This table covers 6 films with (110) faces. Listed are surface energy and mean nearest-neighbour distance, calculated at the PET-OMAD-S level with UPET.

| crystal | crystal structure | film | surface energy (J/m²) | mean nearest-neighbour distance (Å) |
|---|---|---|---|---|
| AlN(110) | zinc blende | 13.9 Å | 2.34 | 1.8638 |
| ZrHfN2(110) | P4/mmm | 4.5 Å | 1.45 | 2.1843 |
| ZnS(110) | zinc blende | 3.9 Å | 0.42 | 2.2383 |
| Cu2AgPt(110) | Pmm2 | 6.6 Å | 1.40 | 2.5740 |
| WGe2(110) | I4/mmm | 9.4 Å | 1.68 | 2.5999 |
| PdPt(110) | I4_1/amd | 5.6 Å | 2.08 | 2.6422 |

At the top of the mean nearest-neighbour distance range is PdPt(110) with 2.6422 Å. At the bottom is AlN(110) with 1.8638 Å. Surface energy does not follow mean nearest-neighbour distance in any clear way across this table.